Values of defect formation energy and maximum gap near the Fermi level across magnesium interstitials

For this entry we calculated the defect formation energy and maximum gap near the Fermi level of 8 magnesium interstitials, using PBE as implemented in Quantum ESPRESSO.

| crystal | crystal structure | defect | defect formation energy (eV) | max. gap near the Fermi level (eV) |
|---|---|---|---|---|
| Mg2Zn3CdO6 | P3m1 | Mg interstitial, cell of 37 atoms | -0.7 | 0.395 |
| Mg2Zn3O5 | R3m | Mg interstitial, cell of 31 atoms | 0.7 | 0.510 |
| MgZn2SeS2 | P3m1 | Mg interstitial, +1.5% biaxial strain in the (0001) plane, cell of 25 atoms | 1.5 | 0.641 |
| Mg3MnTe4 | P-4m2 | Mg interstitial, cell of 33 atoms | 0.8 | 0.876 |
| MgTe | wurtzite | Mg interstitial, cell of 37 atoms | 3.8 | 1.549 |
| MgSiN2 | Pna2_1 | Mg interstitial, cell of 33 atoms | 7.4 | 1.747 |
| Na2MgSiO4 | Pc | Mg interstitial, cell of 33 atoms | 3.8 | 2.923 |
| MgO | P6_3/mmc | Mg interstitial, cell of 33 atoms | 6.0 | 3.040 |

The maximum gap near the Fermi level and the defect formation energy mostly rise together here, with a few crystals out of step. An exception to watch for is the Mg interstitial in Mg3MnTe4. Its maximum gap near the Fermi level of 0.876 eV is above the 0.641 eV of the Mg interstitial in MgZn2SeS2, and still its defect formation energy (0.8 eV) is lower than that of the Mg interstitial in MgZn2SeS2 (1.5 eV). The mean maximum gap near the Fermi level is 0.515 eV among the 3 crystals that contain zinc and 2.027 eV among the rest. The defects are neutral, and their energies are for atoms exchanged with the pure elements.